Here the calculated net spin moment per atom, Fermi velocity and density of states near the Fermi level are shown for 7 crystals of two elements. The values come from LDA calculations carried out in FLEUR. Before these calculations, the structures had been relaxed with a different method, PBE. The mean atomic mass in the table is not a result of the calculations. It follows directly from the chemical formula.

| crystal | structure | net moment per atom (μB) | mean Fermi velocity (×10⁵ m/s) | DOS within 0.2 eV of the Fermi level (states/eV per atom) | mean atomic mass (u) |
|---|---|---|---|---|---|
| FeSi | P6_3/mmc | 0.61 | 2.3 | 1.3 | 41.97 |
| VRu | CsCl type | 0.00 | 2.9 | 1.6 | 76.01 |
| MnB2 | P6/mmm | 0.57 | 4.6 | 0.3 | 25.52 |
| FeRh | CsCl type | 2.08 | 2.8 | 1.2 | 79.38 |
| AlCo | NiAs type | 0.19 | 3.1 | 1.0 | 42.96 |
| CoAg | Cmmm | 0.84 | 2.8 | 1.3 | 83.40 |
| CoPt | R-3m | 1.06 | 3.7 | 1.1 | 127.01 |

Across most of the table, the crystals with a higher density of states near the Fermi level are the ones with a lower Fermi velocity. One exception is VRu compared with FeSi: its density of states near the Fermi level is higher, 1.6 states/eV per atom against 1.3 states/eV per atom, but its Fermi velocity of 2.9 ×10⁵ m/s is higher than the 2.3 ×10⁵ m/s of FeSi.